Crystals of three elements: minimum optical phonon frequency, mean nearest-neighbour distance, formation energy and maximum zone-centre phonon frequency without LO shift

Each row of the table is one of 7 crystals of three elements. The columns give the minimum optical phonon frequency, mean nearest-neighbour distance, formation energy and maximum zone-centre phonon frequency without LO shift. All entries were obtained with PBE in GPAW.

| crystal | structure | min. optical phonon at Γ (cm⁻¹) | mean nearest-neighbour distance (Å) | formation energy (eV/atom) | max. phonon at Γ, no LO shift (cm⁻¹) |
|---|---|---|---|---|---|
| ScCuTe2 | P3m1 | 65.05 | 2.667 | -0.7640 | 218.52 |
| ZnCdSe2 | P3m1 | 41.97 | 2.535 | -0.6443 | 197.85 |
| ZrSO | half-Heusler | -53.76 | 2.499 | -1.8393 | 361.15 |
| Al2SbAs | R3m | 60.22 | 2.541 | -0.2937 | 347.22 |
| CsInI2 | P-3m1 | 23.70 | 3.658 | -1.0981 | 71.94 |
| Sc3AlSi | Pm-3m | 54.00 | 2.691 | -0.1482 | 469.48 |
| TiTaW2 | P4/mmm | 109.76 | 2.784 | 0.0039 | 257.86 |

TiTaW2 has the highest formation energy of the table, 0.0039 eV/atom. ZrSO has the lowest, -1.8393 eV/atom. In most pairs of crystals, the one with the higher formation energy also has the higher minimum optical phonon frequency. Compare Sc3AlSi with ScCuTe2. Sc3AlSi has the higher formation energy of the two, -0.1482 eV/atom against -0.7640 eV/atom. Its minimum optical phonon frequency is still lower, 54.00 cm⁻¹ against 65.05 cm⁻¹. This pair is an exception.

In the table, a minus sign marks a frequency as imaginary. Any imaginary frequency means the structure is not stable as given.